For 11 crystals that contain lanthanum, the effective hole mass, volume per atom, band gap and effective electron mass were calculated with LDA using CP2K 2026.2, and the results are given in the following table.

\begin{tabular}{lrrrr}
\hline
crystal & hole mass (mₑ) & volume per atom (Å³) & band gap (eV) & electron mass (mₑ) \\
\hline
LaAlGa2O6 (R3) & 2.027 & 10.607 & 3.07 & 0.33 \\
LaYV2O8 (I-4) & 2.026 & 12.090 & 2.74 & 1.82 \\
La2SnPbO6 (R-3) & 1.732 & 15.267 & 2.07 & 0.83 \\
LaAl2BiO6 (P4\_2/mcm) & 1.210 & 10.531 & 2.73 & 0.42 \\
LaAl2BiO6 (P4/nbm) & 1.040 & 10.527 & 2.76 & 0.55 \\
LaYH6O6 (P-6) & 0.962 & 8.800 & 3.85 & 0.50 \\
La2ZrZnO6 (R-3) & 0.911 & 12.817 & 3.88 & 1.27 \\
La2SeCl2F2 (R-3m) & 0.869 & 21.325 & 2.58 & 0.51 \\
La2I3Br3 (Amm2) & 0.725 & 32.777 & 1.65 & 0.89 \\
La2CdS4 (spinel) & 0.629 & 27.618 & 0.73 & 0.20 \\
LaYTe3 (P3m1) & 0.200 & 33.163 & 0.49 & 0.31 \\
\hline
\end{tabular}

Of the crystals in the table, LaYTe3 had the largest volume per atom, at 33.163 Å³, and LaYH6O6 the smallest, at 8.800 Å³. On the whole, where the volume per atom was larger, the band gap was smaller. One exception was La2ZrZnO6, whose volume per atom of 12.817 Å³ was larger than the 10.531 Å³ of LaAl2BiO6 (P4_2/mcm), while its band gap, 3.88 eV, was larger than that of LaAl2BiO6 (P4_2/mcm), 2.73 eV. A mean volume per atom of 11.520 Å³ was found for the 7 crystals that contain oxygen, against 28.721 Å³ for the rest.

With LDA, band gaps generally come out smaller than those found by measurement. As is usual for LDA, the volumes were expected to be slightly too small and the densities therefore slightly too high.